Calculated values of density and volume per atom follow for 7 crystals of three elements. Method: PBE. Program: VASP 6.6.1. Unlike the other columns, mean atomic mass follows from the formula alone.

```
crystal,structure,density (g/cm³),mean atomic mass (u),volume per atom (Å³)
SiB4N,F-43m,3.25,14.22,7.26
Al4B3P,Pm-3m,2.74,21.42,12.99
MgZn4O,R3m,5.80,50.30,14.39
ZrNb2N4,I-42m,4.96,47.58,15.92
NbSbO,P4/nmm,6.85,76.89,18.65
BeSn2S3,P-62m,4.60,57.10,20.63
CoCuBr3,cubic perovskite,4.74,72.44,25.40
```

NbSbO has the highest density in the table, at 6.85 g/cm³, and Al4B3P the lowest, at 2.74 g/cm³. The tendency is for the mean atomic mass to be higher in crystals whose density is higher. MgZn4O goes against this. Its density is higher than that of CoCuBr3 (5.80 g/cm³ against 4.74 g/cm³), yet its mean atomic mass is lower (50.30 u against 72.44 u). More room per atom makes CoCuBr3 less dense than MgZn4O: 25.40 Å³, compared with 14.39 Å³. That outweighs the greater mean atomic mass of CoCuBr3, since density is mean atomic mass divided by volume per atom.